## Values of formation energy and volume per atom in crystals that contain aluminium

For 9 crystals that contain aluminium, we calculated the formation energy and volume per atom with AM05, using VASP 6.6.1. The results are collected in the table below.

| crystal | structure | formation energy (eV/atom) | volume per atom (Å³) |
|---|---|---|---|
| AlInSe2 | Pmn2_1 | −0.513 | 24.786 |
| AlGaAg2S4 | I-4 | −0.577 | 20.961 |
| AlAg7 | Fm-3m | −0.050 | 16.436 |
| AlCuAg | P3m1 | −0.029 | 14.525 |
| AlAgPtRh | Pmmm | −0.400 | 14.518 |
| AlPd | R-3m | −0.730 | 14.439 |
| AlCuPt2 | I-4m2 | −0.545 | 13.797 |
| Al2GeC | P6_3/mmc | −0.022 | 13.086 |
| TiAl2CoNi2 | Amm2 | −0.566 | 12.072 |

Comparing the formation energy with the volume per atom, no clear trend emerges across these crystals. At the top end of the formation energy values sits Al2GeC with −0.022 eV/atom. At the bottom end is AlPd with −0.730 eV/atom. With a nearly equal formation energy (−0.577 eV/atom versus −0.566 eV/atom), AlGaAg2S4 and TiAl2CoNi2 still have a markedly different volume per atom, 20.961 Å³ versus 12.072 Å³.